Cobalt-doped crystals: maximum atomic spin moment and gap between filled and empty levels

The table listed the maximum atomic spin moment and gap between filled and empty levels of 6 cobalt-doped crystals, calculated with r2SCAN in VASP 6.6.1.

```
crystal   crystal structure                      defect  max. spin moment of an atom (μB)  gap between filled and empty levels (eV)
ZnS                  P6_3mc  Co-doped, cell of 32 atoms                               2.4                                     1.652
Mg2AlIN2              I-4m2  Co-doped, cell of 30 atoms                               2.5                                     1.552
ZnTe            zinc blende  Co-doped, cell of 54 atoms                               2.4                                     0.978
GeO2                 rutile  Co-doped, cell of 24 atoms                               0.8                                     0.393
RuSi                  P2_13  Co-doped, cell of 32 atoms                               1.2                                     0.000
Si7Ge                 P-4m2  Co-doped, cell of 32 atoms                               0.9                                     0.000
```

The crystals with the larger gap between filled and empty levels generally also had the larger maximum atomic spin moment. Compared with Co-doped RuSi, Co-doped GeO2 had a larger gap between filled and empty levels, 0.393 eV against 0.000 eV, but a smaller maximum atomic spin moment, 0.8 μB against 1.2 μB, contrary to the tendency.